Calculations with LDA in CP2K provided the mean nearest-neighbour distance, band gap and maximum atomic spin moment of 6 sheets that contain iodine, which are summarized in the table below.

| crystal | form | mean nearest-neighbour distance (Å) | band gap (eV) | max. spin moment of an atom (μB) |
|---|---|---|---|---|
| MnI2 | 2 layers | 2.8406 | 0.941 | 4.7 |
| Cr2SbIBr2 | single layer | 2.5513 | 0.000 | 3.7 |
| CrI3 | single layer | 2.6786 | 1.152 | 3.3 |
| Cr2I3Br3 | single layer | 2.5502 | 1.219 | 3.2 |
| Cr2I2Br3Cl | single layer | 2.4591 | 1.269 | 3.2 |
| Cr2IBr3Cl2 | single layer | 2.4089 | 1.317 | 3.2 |

The band gap ranges from 0.000 eV for Cr2SbIBr2 to 1.317 eV for Cr2IBr3Cl2. The maximum atomic spin moment and the band gap tend to move in opposite directions: a larger maximum atomic spin moment usually comes with a smaller band gap. Against this trend, MnI2 has a larger maximum atomic spin moment than Cr2SbIBr2 (4.7 μB versus 3.7 μB), and still the band gap of MnI2 is larger: 0.941 eV against 0.000 eV.